Calculated change in volume per atom, substitution energy and distance to the site's neighbours for point defects in crystals that contain aluminium

The table lists the change in volume per atom, substitution energy and distance to the site's neighbours of 8 point defects in crystals that contain aluminium, calculated with PBE in the unnamed plane-wave code.

```
crystal      crystal structure                      defect  change in volume (%)  substitution energy (eV)  mean distance to neighbours (Å)
AlGa2N3                     R3  Si-doped, cell of 48 atoms                   0.1                      0.55                           1.8039
Al3In2CuO8                  Cm  Ga-doped, cell of 28 atoms                  -2.7                     -0.70                           2.0572
Al2GaInO6                   Cm  Hg-doped, cell of 30 atoms                   5.3                      7.84                           2.3106
LuAl7Au3                  R-3c  Cd-doped, cell of 44 atoms                   0.8                      1.97                           2.7018
AlGa2In5Sb8               Amm2  Mg-doped, cell of 32 atoms                   0.6                      0.08                           2.8140
TiAl3                   I4/mmm  Ta-doped, cell of 32 atoms                   0.1                      0.61                           2.8346
Al3Ga2                    C2/m  Li-doped, cell of 40 atoms                  -0.5                     -0.58                           2.8738
HfNbAl6                   C2/m  Ge-doped, cell of 24 atoms                  -0.3                      0.14                           2.8982
```

As the substitution energy rises, the change in volume per atom mostly rises too, though not in every case. Despite a substitution energy of 0.55 eV, higher than the 0.08 eV of Mg-doped AlGa2In5Sb8, Si-doped AlGa2N3 has a change in volume per atom of 0.1 %, which is smaller than the 0.6 % of Mg-doped AlGa2In5Sb8. In this set, the substitution energy is highest for Hg-doped Al2GaInO6 (7.84 eV) and lowest for Ga-doped Al3In2CuO8 (-0.70 eV).